# Maximum atomic spin moment, defect formation energy, density of states near the Fermi level and maximum shift of a host atom of oxygen interstitials

Using the unnamed code and PBE, the maximum atomic spin moment, defect formation energy, density of states near the Fermi level and maximum shift of a host atom were calculated for 7 oxygen interstitials. The results are tabulated below.

\begin{tabular}{lrrrrrr}
\hline
crystal & crystal structure & defect & max. spin moment of an atom (μB) & defect formation energy (eV) & DOS within 0.4 eV of the Fermi level (states/eV per atom) & max. shift of a host atom (Å) \\
\hline
Fe & I4/mmm & O interstitial, cell of 33 atoms & 1.7 & -0.089 & 1.26 & 0.1 \\
Co3W & P6\_3/mmc & O interstitial, cell of 25 atoms & 0.5 & 1.181 & 0.85 & 0.3 \\
Fe3Ni2 & C2/m & O interstitial, cell of 31 atoms & 2.7 & -0.548 & 0.94 & 0.2 \\
CrMoCN & Pmm2 & O interstitial, cell of 33 atoms & 0.1 & 3.450 & 0.45 & 0.6 \\
Fe4Co & I4/m & O interstitial, cell of 26 atoms & 2.7 & 0.137 & 0.78 & 0.4 \\
IrMo3O8 & R-3 & O interstitial, cell of 25 atoms & 0.9 & 1.175 & 0.42 & 0.9 \\
TiVO4 & Pc & O interstitial, cell of 37 atoms & 0.9 & 2.130 & 0.31 & 0.9 \\
\hline
\end{tabular}

Among the crystals listed, the O interstitial in Fe has the highest density of states near the Fermi level, at 1.26 states/eV per atom, while the O interstitial in TiVO4 has the lowest, at 0.31 states/eV per atom. A larger maximum shift of a host atom usually goes with a lower density of states near the Fermi level in this table. For the 3 entries that contain iron, the density of states near the Fermi level averages 0.99 states/eV per atom. The corresponding mean for the other entries is 0.51 states/eV per atom.

The defects are neutral, and their energies refer to atoms exchanged with the pure elements.